This table gives calculated values, not measured ones: the change in volume per atom and distance to the site's neighbours of 8 point defects in crystals that contain silicon, obtained with PBE in VASP 6.6.1.

| crystal | crystal structure | defect | change in volume (%) | mean distance to neighbours (Å) |
|---|---|---|---|---|
| NiIrSi2 | Pmm2 | 8.33% Sn | 3.1 | 2.52 |
| SiSn | R3m | 20% Bi | 3.2 | 2.92 |
| CoNi3Si8 | R-3m | 4.17% As | 1.3 | 2.40 |
| Si4Ge2SnC3 | Cm | 16.7% B | 2.1 | 1.96 |
| FeNiSi4 | R-3m | Co-doped, cell of 24 atoms | -0.2 | 2.32 |
| WSiC2 | R3m | 7.14% P | 3.3 | 2.22 |
| Si2GeSn | P3m1 | B-doped, cell of 36 atoms | -2.7 | 2.23 |
| Si11Sn | Cm | P-doped, cell of 36 atoms | -0.7 | 2.45 |

WSiC2 with 7.14% P has the largest change in volume per atom in the table, at 3.3 %, and B-doped Si2GeSn the smallest, at -2.7 %. Across these crystals, knowing the change in volume per atom tells little about the distance to the site's neighbours.